## Table of minimum direct gap, mean nearest-neighbour distance, electron affinity and surface energy for films with (110) faces

For 6 films with (110) faces, the table gives the minimum direct gap, mean nearest-neighbour distance, electron affinity and surface energy as calculated with PBEsol in SIESTA.

| crystal | crystal structure | film | minimum direct gap (eV) | mean nearest-neighbour distance (Å) | electron affinity (eV) | surface energy (J/m²) |
|---|---|---|---|---|---|---|
| HgS(110) | zinc blende | 22.9 Å | 0.3 | 2.5173 | 5.123 | 0.336 |
| MgTe2(110) | Pa-3 | 9.9 Å | 0.9 | 2.8375 | 3.963 | 0.550 |
| GaCuSe2(110) | I-42d | 5.9 Å | 1.0 | 2.3941 | 4.708 | 0.433 |
| GaAs(110) | zinc blende | 8.0 Å | 1.4 | 2.4562 | 3.873 | 0.708 |
| TlBr(110) | rock salt | 18.6 Å | 2.2 | 3.1818 | 2.862 | 0.224 |
| CsTlICl(110) | P4mm | 13.7 Å | 3.0 | 3.1281 | 1.785 | 0.121 |

With 0.708 J/m², GaAs(110) has the highest surface energy of all, while the surface energy of CsTlICl(110), 0.121 J/m², is the lowest in the table. A higher surface energy is, for the most part, accompanied by a smaller mean nearest-neighbour distance. MgTe2(110) and HgS(110) depart from this pattern. The surface energy is higher for MgTe2(110) (0.550 J/m²) than for HgS(110) (0.336 J/m²), yet the mean nearest-neighbour distance of MgTe2(110), at 2.8375 Å, is larger than the 2.5173 Å found for HgS(110).